For 16 gallium-doped crystals that contain oxygen, the substitution energy and maximum gap near the Fermi level were calculated with PBEsol in the unnamed code and are given in the table.

```
crystal     crystal structure                      defect  substitution energy (eV)  max. gap near the Fermi level (eV)
InCuO2                   R-3m  Ga-doped, cell of 28 atoms                     -0.64                                0.39
Mg3Zn2CdO6               P31m  Ga-doped, cell of 36 atoms                     -0.52                                1.23
MgSnO2                 P2_1/m  Ga-doped, cell of 32 atoms                      0.73                                0.52
MgZnO2                   R-3m  Ga-doped, cell of 32 atoms                      0.88                                1.95
ZrTi2Pb3O9               P4mm  Ga-doped, cell of 30 atoms                      1.13                                0.22
ZrHfGe2O8                 I-4  Ga-doped, cell of 24 atoms                      1.63                                3.99
Ge2SnO6                  C2/c  Ga-doped, cell of 36 atoms                      1.69                                2.49
CaZnC2O6                  R-3  Ga-doped, cell of 40 atoms                      2.83                                3.63
Al2PbO4                  Ama2  Ga-doped, cell of 42 atoms                      2.85                                3.88
NaAlO2                   R-3m  Ga-doped, cell of 64 atoms                      2.91                                4.77
Sr2NbAlO6               Fm-3m  Ga-doped, cell of 40 atoms                      3.16                                3.17
Cd2SiGeO6                  R3  Ga-doped, cell of 40 atoms                      4.48                                1.89
Si3GeO8                    C2  Ga-doped, cell of 48 atoms                      5.91                                4.49
ZrSiO4               I4_1/amd  Ga-doped, cell of 36 atoms                      6.02                                4.57
Zr2HfGeO8                  Pm  Ga-doped, cell of 24 atoms                      7.05                                3.99
ZrO2                   P2_1/c  Ga-doped, cell of 24 atoms                      7.68                                3.48
```

On the whole, sorting by maximum gap near the Fermi level also sorts by substitution energy, with some departures. An exception: Ga-doped ZrHfGe2O8, with maximum gap near the Fermi level 3.99 eV, has a substitution energy of 1.63 eV, while Ga-doped Cd2SiGeO6, with maximum gap near the Fermi level 1.89 eV, has 4.48 eV. So Ga-doped ZrHfGe2O8 has the larger maximum gap near the Fermi level, but its substitution energy is lower. The 3 crystals that contain magnesium have a mean substitution energy of 0.36 eV, the others one of 3.59 eV. Of all entries, Ga-doped ZrO2 has the highest substitution energy, at 7.68 eV, and Ga-doped InCuO2 the lowest, at -0.64 eV.

Defect energies: neutral defects, with atoms exchanged with the pure elements.